Calculations with PBEsol in VASP 6.6.1 were carried out for 13 crystals with the fluorite structure, and the resulting Fermi velocity and mean nearest-neighbour distance are tabulated below.

```
crystal  mean Fermi velocity (×10⁵ m/s)  mean nearest-neighbour distance (Å)
HfH2                              2.859                                 2.02
ZrH2                              2.612                                 2.06
YH2                               6.316                                 2.23
LuN2                              3.600                                 2.30
SmH2                              0.439                                 2.36
CuIr2                             3.569                                 2.43
CoMo2                             3.353                                 2.45
RuGe2                             4.587                                 2.54
NbAl2                             3.774                                 2.68
ScCl2                             1.300                                 2.71
ZrSe2                             3.396                                 2.82
ZrBr2                             1.677                                 2.86
GeSn2                             9.580                                 2.97
```

For the crystals listed here, the Fermi velocity cannot be predicted from the mean nearest-neighbour distance in any clear way. At one end of the range lies GeSn2, whose mean nearest-neighbour distance of 2.97 Å is the largest in the table. At the other end lies HfH2, with 2.02 Å.